# Crystals of four elements: density of states near the Fermi level and volume per atom

PBE calculations in GPAW gave the density of states near the Fermi level and volume per atom listed here for 9 crystals of four elements. Unlike the other columns, the mean atomic mass is fixed by the formula.

| crystal | structure | mean atomic mass (u) | DOS within 0.2 eV of the Fermi level (states/eV per atom) | volume per atom (Å³) |
|---|---|---|---|---|
| AuPdSnSb | P3m1 | 136 | 0.418 | 22.396 |
| NiPtAsI | P3m1 | 114 | 0.622 | 20.198 |
| TaWSi2Ge2 | P4/mmm | 94 | 0.261 | 15.039 |
| TaReMo2P4 | Pmm2 | 85 | 0.380 | 14.803 |
| ZrNbPb2O6 | Fm-3m | 69 | 0.392 | 14.062 |
| TiAlCuAg | P4mm | 62 | 0.715 | 15.427 |
| ZnCuSeS | P3m1 | 60 | 0.485 | 20.567 |
| TiNbAlC | P-3m1 | 45 | 0.314 | 14.338 |
| SrCaCu2O4 | P4/mmm | 40 | 0.186 | 12.890 |

Of all entries, AuPdSnSb has the largest volume per atom, at 22.396 Å³, while SrCaCu2O4 has the smallest, at 12.890 Å³. In most pairs of crystals, the one with the higher density of states near the Fermi level also has the larger volume per atom. ZrNbPb2O6 goes against this: its density of states near the Fermi level is higher than that of TaWSi2Ge2 (0.392 states/eV per atom against 0.261 states/eV per atom), yet its volume per atom is smaller (14.062 Å³ against 15.039 Å³).